## Calculated density of states near the Fermi level and maximum atomic spin moment across antimony-doped crystals

Here we compare 8 antimony-doped crystals by their density of states near the Fermi level and maximum atomic spin moment. Every value comes from an r2SCAN calculation in VASP 6.6.1.

```
crystal  crystal structure                      defect  DOS within 0.4 eV of the Fermi level (states/eV per atom)  max. spin moment of an atom (μB)
MnPt3           Cu3Au type  Sb-doped, cell of 32 atoms                                                      0.570                             4.072
Fe                     fcc  Sb-doped, cell of 27 atoms                                                      0.863                             2.886
Fe3Ge                Fm-3m  Sb-doped, cell of 32 atoms                                                      0.780                             2.708
CrO2              P4_2/mnm  Sb-doped, cell of 24 atoms                                                      0.257                             2.385
FeGe2               I4/mcm  Sb-doped, cell of 24 atoms                                                      0.417                             2.046
Co                     fcc  Sb-doped, cell of 27 atoms                                                      0.803                             1.922
AlMo4S8              F-43m  Sb-doped, cell of 26 atoms                                                      0.371                             0.414
ZrNi4Sn              F-43m  Sb-doped, cell of 24 atoms                                                      0.774                             0.299
```

The largest maximum atomic spin moment belongs to Sb-doped MnPt3 (4.072 μB) and the smallest to Sb-doped ZrNi4Sn (0.299 μB). This set of crystals reveals no clear connection between the density of states near the Fermi level and the maximum atomic spin moment. With a density of states near the Fermi level of 0.780 states/eV per atom against 0.774 states/eV per atom, Sb-doped Fe3Ge and Sb-doped ZrNi4Sn look alike, yet their maximum atomic spin moments differ clearly: 2.708 μB for Sb-doped Fe3Ge, 0.299 μB for Sb-doped ZrNi4Sn.